Calculations with PBE in VASP yield the outward shift of the neighbours and defect formation energy of the 16 zinc vacancies in the table.

```
crystal      crystal structure                                                                              defect  mean outward shift of neighbours (Å)  defect formation energy (eV)
MgZn3Cd2O6                P3m1                                          Zn vacancy (site 3 of 3), cell of 35 atoms                                   0.5                           5.2
Mg3Zn2CdO6                P3m1                                          Zn vacancy (site 2 of 2), cell of 35 atoms                                   0.4                           5.1
MgZn5O6                   P3m1                                          Zn vacancy (site 3 of 5), cell of 35 atoms                                   0.3                           5.4
Mg2Zn3O5                   R3m                                          Zn vacancy (site 1 of 3), cell of 29 atoms                                   0.2                           5.4
Mg3ZnO4                  Pm-3m                                                        Zn vacancy, cell of 31 atoms                                   0.1                           3.7
MgZnSe2                   P3m1                                          Zn vacancy (site 1 of 3), cell of 35 atoms                                   0.1                           3.6
Zn5TeC2                  P-62m  Zn vacancy (site 2 of 2), −2% biaxial strain in the (0001) plane, cell of 23 atoms                                   0.0                           1.8
Zn3Cd2S5                   R3m                                          Zn vacancy (site 1 of 3), cell of 29 atoms                                   0.0                           4.1
ZnHg2S3                   P3m1                                                        Zn vacancy, cell of 23 atoms                                   0.0                           3.3
ZnSiN2                    P3m1                                                        Zn vacancy, cell of 35 atoms                                   0.0                           3.1
Zn6SeS5                   P3m1                                          Zn vacancy (site 4 of 6), cell of 35 atoms                                   0.0                           4.1
ZnCd2Te3                  P3m1                                          Zn vacancy (site 2 of 2), cell of 35 atoms                                   0.0                           2.4
Zn3Cd3Se2S4               P3m1                                 Zn vacancy (next to 1 S and 3 Se), cell of 35 atoms                                   0.0                           3.5
Zn3Ni2Si                 Fd-3m                                                        Zn vacancy, cell of 23 atoms                                   0.0                           1.2
Zn2Cd2TeS3                Pmm2                                 Zn vacancy (next to 2 S and 2 Te), cell of 31 atoms                                  −0.1                           2.3
ZnCd3Te2Se2               Cmm2                                                        Zn vacancy, cell of 31 atoms                                  −0.1                           2.7
```

On the whole, the outward shift of the neighbours rises with the defect formation energy, though not in every case. An exception is the Zn vacancy in ZnCd3Te2Se2: its defect formation energy is higher than that of the Zn vacancy in Zn3Ni2Si (2.7 eV against 1.2 eV), yet its outward shift of the neighbours is smaller (−0.1 Å against 0.0 Å). The mean defect formation energy is 5.0 eV for the 5 crystals that contain oxygen and 2.9 eV for all others.

All defects are taken as neutral, with energies for atoms exchanged with the pure elements.